## Maximum atomic spin moment, maximum shift of a host atom and gap between filled and empty levels of point defects in crystals that contain silicon

In this section we look at 8 point defects in crystals that contain silicon, whose maximum atomic spin moment, maximum shift of a host atom and gap between filled and empty levels were calculated with PBE in Quantum ESPRESSO and are given in the table below.

```
crystal    crystal structure                                      defect  max. spin moment of an atom (μB)  max. shift of a host atom (Å)  gap between filled and empty levels (eV)
Al2SiO5                 Pnma                Si vacancy, cell of 31 atoms                             0.884                          0.357                                      0.20
Si3N4                  I-43d          Si-on-N antisite, cell of 28 atoms                             0.178                          0.327                                      0.40
Zr2SiGeO8                I-4  Zr vacancy (site 1 of 2), cell of 23 atoms                             0.472                          0.286                                      0.02
MgSiO3                   R32         Mg-on-Si antisite, cell of 40 atoms                             0.256                          0.236                                      0.00
Si5GeN8                   Pm   N vacancy (site 1 of 8), cell of 27 atoms                             0.097                          0.207                                      0.19
Si2GeN4                   Pm  Ge vacancy (site 2 of 2), cell of 27 atoms                             0.612                          0.187                                      0.00
Si3Ge3N8                  Cc   N vacancy (site 4 of 8), cell of 27 atoms                             0.080                          0.159                                      0.22
RbAlSiO4                P6_3                Rb vacancy, cell of 41 atoms                             0.056                          0.146                                      0.00
```

We can see a general tendency here: where the maximum shift of a host atom is larger, the maximum atomic spin moment is mostly larger as well. Looking closely, the Si-on-N antisite in Si3N4 and the Ge vacancy in Si2GeN4 do not fit the pattern. The maximum shift of a host atom is 0.327 Å for the Si-on-N antisite in Si3N4 and 0.187 Å for the Ge vacancy in Si2GeN4, while the maximum atomic spin moment is 0.178 μB for the Si-on-N antisite in Si3N4 and 0.612 μB for the Ge vacancy in Si2GeN4, so the maximum atomic spin moment of the Si-on-N antisite in Si3N4 is smaller. The maximum atomic spin moment is largest for the Si vacancy in Al2SiO5, where it reaches 0.884 μB, and smallest for the Rb vacancy in RbAlSiO4, where it comes to 0.056 μB.